# Crystals that contain tungsten compared by mean nearest-neighbour distance and band gap

Values: mean nearest-neighbour distance and band gap of 10 crystals that contain tungsten, obtained from HSE06+D3 calculations run in VASP.

```
crystal,mean nearest-neighbour distance (Å),band gap (eV)
WSeS (P-3m1),2.4343,1.481
WMoSe4 (Amm2),2.5096,1.500
WMoSe4 (Pm),2.5092,1.508
WSe2 (P6_3/mmc),2.5141,1.524
WSeS (Imm2),2.4286,1.563
WMoS4 (Cm),2.3843,1.609
WS2 (P6_3/mmc),2.3909,1.666
WS2 (R3m),2.3911,1.718
ZrWMoO8 (P3m1),1.7816,4.841
ZrW2O8 (P-3m1),1.7923,5.045
```

Broadly, mean nearest-neighbour distance and band gap run opposite, so a larger mean nearest-neighbour distance usually means a smaller band gap. WSe2 goes against this: its mean nearest-neighbour distance is larger than that of WSeS (P-3m1) (2.5141 Å against 2.4343 Å), yet its band gap is larger (1.524 eV against 1.481 eV).